The density, volume per atom and electronic permittivity given here for 10 crystals of space group I4/mmm that contain chlorine are calculated values (PBEsol, the unnamed code). The mean atomic mass is not a calculated result but follows directly from the chemical formula.

\begin{tabular}{lrrrr}
\hline
crystal & density (g/cm³) & volume per atom (Å³) & mean atomic mass (u) & electronic relative permittivity \\
\hline
K2Na3Cl5 & 2.1 & 25.72 & 32.44 & 2.48 \\
Na5BrCl4 & 2.4 & 22.85 & 33.67 & 2.64 \\
Cs3KI2Cl2 & 3.4 & 47.16 & 95.32 & 2.65 \\
CsK3I2Cl2 & 2.9 & 40.53 & 71.86 & 2.66 \\
Cd3Cl4F2 & 3.6 & 26.82 & 57.45 & 2.91 \\
K4IBr2Cl & 3.1 & 31.54 & 59.82 & 3.00 \\
K4I2BrCl & 3.3 & 33.50 & 65.69 & 3.10 \\
Li5BrCl4 & 2.5 & 17.01 & 25.64 & 3.16 \\
Ag5BrCl4 & 6.1 & 20.78 & 76.11 & 5.72 \\
Cu5BrCl4 & 5.5 & 16.25 & 53.94 & 7.57 \\
\hline
\end{tabular}

With some exceptions, the crystals with a higher density are also those with a higher electronic permittivity. Although the density of Cs3KI2Cl2 (3.4 g/cm³) is higher than that of Li5BrCl4 (2.5 g/cm³), the electronic permittivity of Cs3KI2Cl2 (2.65) is lower than that of Li5BrCl4 (3.16).